## Young's modulus and Poisson's ratio of crystals that contain vanadium

Here are Young's modulus and Poisson's ratio for 10 crystals that contain vanadium. Every value was calculated with PET-OMAD-S, using UPET.

```
crystal            Young's modulus (GPa)  Poisson's ratio
Ti4V3N7 (C2/m)                       369           0.2751
V2WMoSi8 (Cmm2)                      356           0.1909
VW2Si4Ge2 (C2/m)                     354           0.1927
Zr3Hf2VN6 (P3m1)                     341           0.2711
ZrVN (P4/nmm)                        308           0.2532
VWC (I-4m2)                          245           0.3235
VPt2Si3 (Pmc2_1)                     238           0.2863
V2W (cubic Laves)                    223           0.3384
VMo3 (Fm-3m)                         222           0.3459
BiVO4 (I4_1/a)                       129           0.3363
```

The highest Poisson's ratio in the table belongs to VMo3 at 0.3459, and the lowest to V2WMoSi8 at 0.1909. Crystals with a higher Young's modulus mostly have a lower Poisson's ratio, though not in every case. Against the tendency, Ti4V3N7 and VW2Si4Ge2 stand the other way round in Poisson's ratio: Ti4V3N7 has the higher Young's modulus (369 GPa vs. 354 GPa), but a Poisson's ratio of 0.2751, which is higher than 0.1927. If you take the 3 crystals that contain silicon, their Poisson's ratio averages 0.2233, while the rest come to 0.3062.